Computed outward shift of the neighbours, maximum atomic spin moment, maximum shift of a host atom and maximum gap near the Fermi level of oxygen vacancies in crystals that contain oxygen

For 8 oxygen vacancies in crystals that contain oxygen, the table gives the outward shift of the neighbours, maximum atomic spin moment, maximum shift of a host atom and maximum gap near the Fermi level, as calculated with PBE in the unnamed plane-wave code.

```
crystal	crystal structure	defect	mean outward shift of neighbours (Å)	max. spin moment of an atom (μB)	max. shift of a host atom (Å)	max. gap near the Fermi level (eV)
MnO	R-3m	O vacancy, +4.5% biaxial strain in the (0001) plane, cell of 31 atoms	0.0	4.077	0.03	0.464
MnAlO3	P-1	O vacancy (site 3 of 3), cell of 29 atoms	0.1	3.446	0.19	0.674
BiFeO3	R3c	O vacancy, cell of 29 atoms	0.1	3.485	0.26	0.317
TiO2	Pnnm	O vacancy, +1.5% biaxial strain in the (100) plane, cell of 47 atoms	0.3	0.225	0.36	1.977
ZnCr2O4	I4_1/amd	O vacancy, cell of 27 atoms	-0.1	2.353	0.37	0.827
Na2FeO4	Cmcm	O vacancy (4-fold site), cell of 27 atoms	0.4	1.410	0.46	0.427
SrCeO3	P3m1	O vacancy (9-fold site), cell of 44 atoms	-0.1	0.302	0.77	2.056
BiVO4	Pbcn	O vacancy (2-fold site), cell of 47 atoms	0.1	0.638	1.01	2.019
```

Range of the maximum gap near the Fermi level: from 0.317 eV for the O vacancy in BiFeO3 to 2.056 eV for the O vacancy in SrCeO3. Maximum gap near the Fermi level and maximum atomic spin moment mostly run opposite: a larger maximum gap near the Fermi level usually means a smaller maximum atomic spin moment. This does not hold for the O vacancy in MnAlO3 and the O vacancy in Na2FeO4. The maximum gap near the Fermi level of the O vacancy in MnAlO3, 0.674 eV, exceeds the 0.427 eV of the O vacancy in Na2FeO4, but the maximum atomic spin moment of the O vacancy in MnAlO3 is larger: 3.446 μB against 1.410 μB.